### Formation energy, maximum zone-centre phonon frequency without LO shift and density in a set of crystals that contain lithium

For 12 crystals that contain lithium, I calculated formation energy, maximum zone-centre phonon frequency without LO shift and density with PET-OMat-S in UPET, and the table collects them. The column for mean atomic mass doesn't depend on the calculations at all, only on the formula.

| crystal | structure | formation energy (eV/atom) | max. phonon at Γ, no LO shift (cm⁻¹) | density (g/cm³) | mean atomic mass (u) |
|---|---|---|---|---|---|
| KLiBr3 | R-3c | −1.310 | 212.71 | 3.2 | 57.15 |
| LiAgB2C2 | P-3m1 | −0.022 | 1080.95 | 5.0 | 26.74 |
| Li2PbPN | P4/mmm | −0.014 | 576.11 | 5.7 | 53.21 |
| Li3Ge2 | P4/mbm | −0.274 | 396.48 | 3.2 | 33.22 |
| LiScCo4Se8 | F-43m | −0.541 | 281.80 | 5.5 | 65.67 |
| LiLa2ZnIn2 | P-6m2 | −0.396 | 353.14 | 6.0 | 96.63 |
| Li2CN2 | I4/mmm | −0.769 | 2041.96 | 1.5 | 10.78 |
| NaLiAu2Ge2 | Imm2 | −0.345 | 235.03 | 8.0 | 94.86 |
| LiAu3 | Cu3Au type | −0.384 | 272.72 | 14.9 | 149.46 |
| Ba2NaLiBi2 | P-62m | −0.763 | 248.51 | 5.5 | 120.42 |
| LiLaPbP2 | Pmmm | −0.718 | 341.78 | 6.2 | 83.00 |
| LiY3Mg2Pd2 | R-3m | −0.310 | 368.12 | 4.6 | 66.89 |

By and large, the mean atomic mass is lower for crystals whose maximum zone-centre phonon frequency without LO shift is higher. An exception shows up with LiLa2ZnIn2, whose maximum zone-centre phonon frequency without LO shift of 353.14 cm⁻¹ is higher than that of KLiBr3 (212.71 cm⁻¹). Its mean atomic mass, 96.63 u, is nonetheless higher than the 57.15 u of KLiBr3.